Here are 17 crystals that contain antimony with their mean nearest-neighbour distance and formation energy. The values come from LDA calculations run in GPAW.

| crystal | mean nearest-neighbour distance (Å) | formation energy (eV/atom) |
|---|---|---|
| Ta6SnSb (Pm-3) | 2.6736 | -0.128 |
| AlIn3SbAs3 (P3m1) | 2.5892 | -0.181 |
| Al2GaSbAs2 (P3m1) | 2.4698 | -0.277 |
| NaLi2Sb (Heusler) | 2.8830 | -0.631 |
| Ba2InSbO6 (P4/mmm) | 2.1587 | -2.444 |
| Ga2InSb3 (I-4m2) | 2.6564 | -0.110 |
| Al2B2Sb3P (P-6m2) | 2.4280 | 0.604 |
| Ga2SbAs (R3m) | 2.4865 | -0.196 |
| Al2In10Sb10AsP (P1) | 2.6632 | -0.107 |
| AlGa2InSb2As2 (Cm) | 2.5081 | -0.209 |
| Al3GaSbAs3 (R3m) | 2.4728 | -0.333 |
| InAlSb2 (P3m1) | 2.6773 | -0.107 |
| Ba2SbAsS6 (Fm-3m) | 2.6210 | -0.995 |
| IrSbS (Pmn2_1) | 2.4283 | -0.576 |
| Bi3SbTe5Se (Cm) | 2.9855 | -0.202 |
| BiSbSe3 (R3m) | 2.8381 | -0.306 |
| SrZnSbF (P4/nmm) | 2.5677 | -1.883 |

Comparing the formation energy with the mean nearest-neighbour distance across the table, there is no clear pattern. Of all the crystals listed, Bi3SbTe5Se has the largest mean nearest-neighbour distance and Ba2InSbO6 the smallest mean nearest-neighbour distance: 2.9855 Å and 2.1587 Å, respectively.